### Crystals of space group P6_3/mmc that contain chromium: formation energy and maximum atomic spin moment

Calculated with PBE in VASP, the formation energy and maximum atomic spin moment of 8 crystals of space group P6_3/mmc that contain chromium are set out below.

| crystal | formation energy (eV/atom) | max. spin moment of an atom (μB) |
|---|---|---|
| Hf2Cr3Ir | -0.38 | 0.0 |
| Ta2Cr3Si | -0.38 | 0.0 |
| Hf9CrCoMo3 | -0.15 | 0.0 |
| Hf9Cr3WP | -0.22 | 0.0 |
| Hf9Cr4P | -0.21 | 0.0 |
| Ti2Cr3Si | -0.34 | 0.0 |
| NbZn4Cr | 0.01 | 2.9 |
| Cr3Cu6Au4 | 0.11 | 3.3 |

On the whole, a larger maximum atomic spin moment goes with a higher formation energy.